Listed here are 6 crystals that contain tin together with their minimum direct gap, bulk modulus and elastic constant C44. The values come from r2SCAN calculations run in VASP 6.6.1.

```
crystal,structure,minimum direct gap (eV),bulk modulus (GPa),C44 (GPa)
TiNiSn,half-Heusler,1.34,136.9,73
GeSnO4,F-43m,2.80,103.3,34
SiSn,wurtzite,0.45,63.6,34
SnPb2Se3,P-3m1,0.28,51.8,46
K2SnCl6,Fm-3m,2.98,16.7,11
SnS2,I-42d,2.36,14.6,17
```

The bulk modulus is highest for TiNiSn and lowest for SnS2, with values of 136.9 GPa and 14.6 GPa. On the whole, the elastic constant C44 and the bulk modulus rise together: a higher elastic constant C44 mostly goes with a higher bulk modulus. For SnPb2Se3 and GeSnO4, the relation is reversed. The elastic constant C44 of SnPb2Se3 is higher (46 GPa against 34 GPa), but its bulk modulus is lower (51.8 GPa against 103.3 GPa).